### Longitudinal speed of sound and mean nearest-neighbour distance of crystals with the zinc-blende structure

For 11 crystals with the zinc-blende structure, longitudinal speed of sound and mean nearest-neighbour distance were calculated with PW91 using VASP 6.6.1. The results are listed below.

<table>
<tr><th>crystal</th><th>longitudinal speed of sound (km/s)</th><th>mean nearest-neighbour distance (Å)</th></tr>
<tr><td>HgS</td><td>3.161</td><td>2.600</td></tr>
<tr><td>CuI</td><td>3.249</td><td>2.632</td></tr>
<tr><td>InAs</td><td>3.925</td><td>2.679</td></tr>
<tr><td>CuCl</td><td>3.940</td><td>2.347</td></tr>
<tr><td>CdS</td><td>4.106</td><td>2.568</td></tr>
<tr><td>GaAs</td><td>4.777</td><td>2.489</td></tr>
<tr><td>AlAs</td><td>5.804</td><td>2.481</td></tr>
<tr><td>SiGe</td><td>6.243</td><td>2.431</td></tr>
<tr><td>BAs</td><td>7.653</td><td>2.087</td></tr>
<tr><td>AlN</td><td>10.571</td><td>1.905</td></tr>
<tr><td>SiC</td><td>12.084</td><td>1.897</td></tr>
</table>

In most pairs of crystals, the one with the larger mean nearest-neighbour distance has the lower longitudinal speed of sound. An exception: InAs has a mean nearest-neighbour distance of 2.679 Å against 2.600 Å for HgS, so the larger value, but a longitudinal speed of sound of 3.925 km/s against 3.161 km/s, which is higher. The same deviation appears for GaAs and CuCl. With 2.489 Å against 2.347 Å, the mean nearest-neighbour distance of GaAs is larger. Its longitudinal speed of sound, 4.777 km/s, is nevertheless higher than that of CuCl, 3.940 km/s. Going down the group gives a rising mean nearest-neighbour distance at every step: BAs 2.087 Å, AlAs 2.481 Å, GaAs 2.489 Å, InAs 2.679 Å. Values of mean nearest-neighbour distance range from 1.897 Å for SiC to 2.679 Å for InAs.